The table lists the Young's modulus, lattice parameter a and elastic constant C13 of 21 crystals with the wurtzite structure, calculated with PBE in VASP 6.6.1.

```json
[
  {"crystal": "InN", "Young's modulus (GPa)": 138.76, "a (Å)": 3.5827, "C13 (GPa)": 75.40},
  {"crystal": "ZnSe", "Young's modulus (GPa)": 69.22, "a (Å)": 4.0500, "C13 (GPa)": 31.32},
  {"crystal": "HgTe", "Young's modulus (GPa)": 34.08, "a (Å)": 4.7006, "C13 (GPa)": 20.47},
  {"crystal": "MnSe", "Young's modulus (GPa)": 36.14, "a (Å)": 4.2157, "C13 (GPa)": 39.27},
  {"crystal": "BSb", "Young's modulus (GPa)": 199.80, "a (Å)": 3.7178, "C13 (GPa)": 23.38},
  {"crystal": "AlSb", "Young's modulus (GPa)": 71.06, "a (Å)": 4.3949, "C13 (GPa)": 23.18},
  {"crystal": "ZnO", "Young's modulus (GPa)": 111.61, "a (Å)": 3.2859, "C13 (GPa)": 93.95},
  {"crystal": "CuCl", "Young's modulus (GPa)": 29.89, "a (Å)": 3.8192, "C13 (GPa)": 39.00},
  {"crystal": "SiSn", "Young's modulus (GPa)": 91.41, "a (Å)": 4.2761, "C13 (GPa)": 21.45},
  {"crystal": "CuBr", "Young's modulus (GPa)": 32.28, "a (Å)": 4.0399, "C13 (GPa)": 31.43},
  {"crystal": "GaP", "Young's modulus (GPa)": 124.65, "a (Å)": 3.8810, "C13 (GPa)": 29.75},
  {"crystal": "CuI", "Young's modulus (GPa)": 39.76, "a (Å)": 4.2891, "C13 (GPa)": 24.04},
  {"crystal": "InP", "Young's modulus (GPa)": 79.38, "a (Å)": 4.2062, "C13 (GPa)": 30.54},
  {"crystal": "BAs", "Young's modulus (GPa)": 287.97, "a (Å)": 3.3892, "C13 (GPa)": 23.43},
  {"crystal": "InBi", "Young's modulus (GPa)": 35.49, "a (Å)": 4.8376, "C13 (GPa)": 16.60},
  {"crystal": "TaN", "Young's modulus (GPa)": 192.86, "a (Å)": 3.1529, "C13 (GPa)": 205.44},
  {"crystal": "WN", "Young's modulus (GPa)": 197.80, "a (Å)": 2.9099, "C13 (GPa)": 240.86},
  {"crystal": "SiC", "Young's modulus (GPa)": 430.54, "a (Å)": 3.0917, "C13 (GPa)": 49.16},
  {"crystal": "MnO", "Young's modulus (GPa)": 63.45, "a (Å)": 3.4387, "C13 (GPa)": 97.77},
  {"crystal": "WC", "Young's modulus (GPa)": 178.76, "a (Å)": 3.1219, "C13 (GPa)": 218.65},
  {"crystal": "BeTe", "Young's modulus (GPa)": 97.14, "a (Å)": 3.9935, "C13 (GPa)": 20.62}
]
```

Of the crystals in the table, InBi has the largest lattice parameter a, 4.8376 Å, and WN the smallest lattice parameter a, 2.9099 Å. A higher elastic constant C13 is, for the most part, accompanied by a smaller lattice parameter a. MnSe and BSb go against this tendency: MnSe has the higher elastic constant C13 of the two (39.27 GPa against 23.38 GPa), yet its lattice parameter a, 4.2157 Å, is larger than that of BSb, 3.7178 Å. The series CuCl 3.8192 Å, CuBr 4.0399 Å, CuI 4.2891 Å replaces one element by the next one down its group, and each replacement raises the lattice parameter a. Among the crystals, 3 contain nitrogen. Their lattice parameters a average 3.2152 Å, those of the others 3.9305 Å. Although the elastic constant C13 of AlSb (23.18 GPa) is close to that of BAs (23.43 GPa), their lattice parameters a differ clearly, at 4.3949 Å and 3.3892 Å.